For 9 crystals of space group Pmm2 that contain phosphorus, the formation energy and lattice parameter a were determined by calculation. The method was PBE+D3(BJ) and the code was GPAW. The mean atomic mass listed in the table is obtained from the composition alone and not from the calculations.

```
crystal    formation energy (eV/atom)   a (Å)  mean atomic mass (u)
B4As2PN                         0.325  3.1274                 29.76
B2PN                           -0.227  2.8256                 16.65
GaBiAsP                         0.118  4.0277                 96.15
ZrMoPCl                        -0.760  3.2127                 63.40
LuGaAsP                        -0.497  4.0735                 87.65
ZrMoPI                         -0.502  3.3923                 86.26
ZrMoPBr                        -0.656  3.2742                 74.51
Al4As2PN                        0.092  3.7227                 37.84
Al4SbAsP2                      -0.375  4.0144                 45.82
```

LuGaAsP shows the largest lattice parameter a of the set (4.0735 Å). At the other end lies B2PN, with 2.8256 Å. A larger lattice parameter a is, for the most part, accompanied by a higher mean atomic mass. Comparing Al4As2PN with ZrMoPCl illustrates a departure from the trend. With a lattice parameter a of 3.7227 Å against 3.2127 Å, Al4As2PN might be expected to follow the pattern, yet its mean atomic mass of 37.84 u is lower than the 63.40 u found for ZrMoPCl. The lattice parameter a grows consistently through ZrMoPCl 3.2127 Å, ZrMoPBr 3.2742 Å, ZrMoPI 3.3923 Å, a sequence in which only one element changes, down a single group.